Outward shift of the neighbours and maximum shift of a host atom of point defects in crystals that contain phosphorus

For this exercise we take 8 point defects in crystals that contain phosphorus and tabulate their outward shift of the neighbours and maximum shift of a host atom, values that were calculated with PBEsol using the unnamed plane-wave code.

\begin{tabular}{lrrrr}
\hline
crystal & crystal structure & defect & mean outward shift of neighbours (Å) & max. shift of a host atom (Å) \\
\hline
AlP & zinc blende & P-on-Al antisite, cell of 54 atoms & 0.0 & 0.012 \\
Y3Sc2InP6 & P3m1 & Y vacancy (site 3 of 3), cell of 47 atoms & 0.0 & 0.089 \\
Al5As2P3 & I-4m2 & Al-on-P antisite (site 1 of 2), cell of 50 atoms & 0.2 & 0.213 \\
Sc7P3 & P6\_3mc & P vacancy, cell of 39 atoms & 0.0 & 0.235 \\
AlPO4 & I-4 & P-on-Al antisite, −1\% biaxial strain in the (001) plane, cell of 48 atoms & 0.2 & 0.260 \\
AlGa2InP4 & R3m & Al-on-P antisite (site 3 of 8), cell of 48 atoms & 0.1 & 0.267 \\
FePI & Pmn2\_1 & P vacancy, cell of 23 atoms & 0.2 & 0.293 \\
Al2InAs2P & P3m1 & In-on-P antisite, cell of 54 atoms & 0.2 & 0.376 \\
\hline
\end{tabular}

Of all the crystals in the table, the In-on-P antisite in Al2InAs2P has the largest maximum shift of a host atom, 0.376 Å, and the P-on-Al antisite in AlP the smallest, 0.012 Å. As a rule, though not without exceptions, a larger outward shift of the neighbours goes together with a larger maximum shift of a host atom in this table. One exception is the Al-on-P antisite in Al5As2P3 compared with the Al-on-P antisite in AlGa2InP4. Its outward shift of the neighbours of 0.2 Å exceeds the 0.1 Å of the Al-on-P antisite in AlGa2InP4, while its maximum shift of a host atom of 0.213 Å is smaller than the 0.267 Å of the Al-on-P antisite in AlGa2InP4.